Table of volume per atom and density for elemental crystals

The following table contains calculated values: the volume per atom and density of 9 elemental crystals, obtained with HCTH407 in ABACUS.

| crystal | structure | volume per atom (Å³) | density (g/cm³) |
|---|---|---|---|
| V | bcc | 13.23 | 6.4 |
| Mo | bcc | 15.28 | 10.4 |
| W | bcc | 15.52 | 19.7 |
| Nb | bcc | 17.65 | 8.7 |
| Au | fcc | 18.20 | 18.0 |
| Li | bcc | 20.81 | 0.6 |
| Sn | diamond | 38.52 | 5.1 |
| Na | bcc | 39.26 | 1.0 |
| K | bcc | 78.52 | 0.8 |

Of the crystals listed, K has the largest volume per atom, 78.52 Å³, and V the smallest, 13.23 Å³. In general, a larger volume per atom goes together with a lower density. Not every pair follows this pattern. For Au the volume per atom is 18.20 Å³ and for V it is 13.23 Å³, so Au has the larger volume per atom, yet the density of Au, 18.0 g/cm³, is higher than the 6.4 g/cm³ of V. Au takes up more volume per atom than V, yet it is denser. The reason is that its atoms are heavier on average, at 196.97 u against 50.94 u. The tendency is also not followed by Na and Li. In this pair it is Na that has the larger volume per atom, at 39.26 Å³ compared with 20.81 Å³ for Li. Its density, however, is higher, amounting to 1.0 g/cm³ as against 0.6 g/cm³. The mean atomic mass of Na is 22.99 u, whereas that of Li is 6.94 u. This difference outweighs the larger volume per atom of Na and makes it the denser crystal. With volume per atom values of 15.28 Å³ and 15.52 Å³, Mo and W are close in this respect. Their densities, 10.4 g/cm³ and 19.7 g/cm³, are not.